The table lists change in volume per atom and distance to the site's neighbours for 14 tellurium-doped crystals that contain sulfur, calculated at the r2SCAN+D3(BJ) level with VASP.

```
crystal    crystal structure                      defect  change in volume (%)  mean distance to neighbours (Å)
HgS                   P3_221  Te-doped, cell of 24 atoms                   3.2                             2.64
NbW3Se6S2               P3m1  Te-doped, cell of 36 atoms                   1.1                             2.70
HfS2               CdI2 type  Te-doped, cell of 27 atoms                   3.3                             2.85
Ga3InS4                 P3m1  Te-doped, cell of 32 atoms                   3.2                             2.60
VS2                CdI2 type  Te-doped, cell of 27 atoms                   3.0                             2.70
ZrS2               CdI2 type  Te-doped, cell of 27 atoms                   3.0                             2.89
W2Se3S                 P-6m2  Te-doped, cell of 36 atoms                   1.2                             2.70
Mo2SeS3                P-3m1  Te-doped, cell of 36 atoms                   1.1                             2.69
BiS2                    C2/m  Te-doped, cell of 36 atoms                  -0.4                             2.71
WSeS                    C2/m  Te-doped, cell of 24 atoms                   1.8                             2.71
SnS2               CdI2 type  Te-doped, cell of 27 atoms                   3.2                             2.85
Hf2Se3S                   Pm  Te-doped, cell of 24 atoms                   1.9                             2.87
TaS2                    R-3m  Te-doped, cell of 24 atoms                   3.3                             2.78
TiS3                  P2_1/m  Te-doped, cell of 32 atoms                   2.2                             2.37
```

Here the change in volume per atom does not follow the distance to the site's neighbours in any evident way. For Te-doped NbW3Se6S2 and Te-doped BiS2, the distances to the site's neighbours are close (2.70 Å, 2.71 Å), the changes in volume per atom distinctly apart (1.1 %, -0.4 %). A mean change in volume per atom of 1.4 % holds for the 5 crystals that contain selenium, compared with 2.7 % for the others.